Calculated bulk modulus and volume per atom for elemental crystals

Below, the bulk modulus and volume per atom of 9 elemental crystals are shown. These values were obtained from rSCAN calculations in VASP.

```
crystal,structure,bulk modulus (GPa),volume per atom (Å³)
Sn,diamond,42.5,35.48
Ge,diamond,72.7,23.00
Li,fcc,12.7,21.07
Si,diamond,97.3,20.07
Nb,bcc,176.6,18.23
Ta,bcc,202.7,18.05
Mo,bcc,272.9,15.62
Ir,fcc,376.2,14.30
C,diamond,456.2,5.62
```

At the top of the range in bulk modulus stands C, with 456.2 GPa. At the bottom stands Li, with 12.7 GPa. When the crystals are compared, a higher bulk modulus is usually matched by a smaller volume per atom. One exception is Sn compared with Li: Sn has the higher bulk modulus of the two (42.5 GPa against 12.7 GPa), yet its volume per atom is larger (35.48 Å³ against 21.07 Å³).